Films that contain nitrogen: surface energy and mean nearest-neighbour distance

This table holds calculated surface energy and mean nearest-neighbour distance for 13 films that contain nitrogen. The method was SevenNet-0, and the program was SevenNet 0.13.0.

| crystal | crystal structure | film | surface energy (J/m²) | mean nearest-neighbour distance (Å) |
|---|---|---|---|---|
| Sr3CrN3(0001) | P6_3/m | 10.5 Å | 0.331 | 2.1056 |
| ZrHfN2(110) | P4/mmm | 9.1 Å | 0.972 | 2.1819 |
| TaNO(001) | C2/m | 19.2 Å | 1.062 | 1.9503 |
| WN(10-10) | wurtzite | 7.5 Å | 1.224 | 2.0120 |
| Mg3N2(11-20) | R-3c | 8.1 Å | 1.302 | 2.0617 |
| GaN(10-10) | wurtzite | 5.6 Å | 1.359 | 1.8536 |
| Re2N(10-10) | P6_3/mmc | 5.0 Å | 1.372 | 2.0624 |
| YN(110) | rock salt | 3.5 Å | 1.379 | 2.1756 |
| CrN(11-20) | WC type | 6.7 Å | 1.569 | 1.9044 |
| Zr2N(100) | rutile | 5.4 Å | 1.726 | 2.2060 |
| Ti2NbCN2(001) | Immm | 13.7 Å | 2.396 | 2.1063 |
| BN(11-20) | wurtzite | 10.2 Å | 2.414 | 1.5169 |
| Al4GaN5(100) | C2/m | 16.8 Å | 3.560 | 1.9649 |

No clear link between surface energy and mean nearest-neighbour distance appears here. Of all entries, Zr2N(100) has the largest mean nearest-neighbour distance (2.2060 Å) and BN(11-20) the smallest (1.5169 Å). With surface energy 2.396 J/m² for Ti2NbCN2(001) and 2.414 J/m² for BN(11-20), the two are close, yet their mean nearest-neighbour distances differ clearly: 2.1063 Å against 1.5169 Å.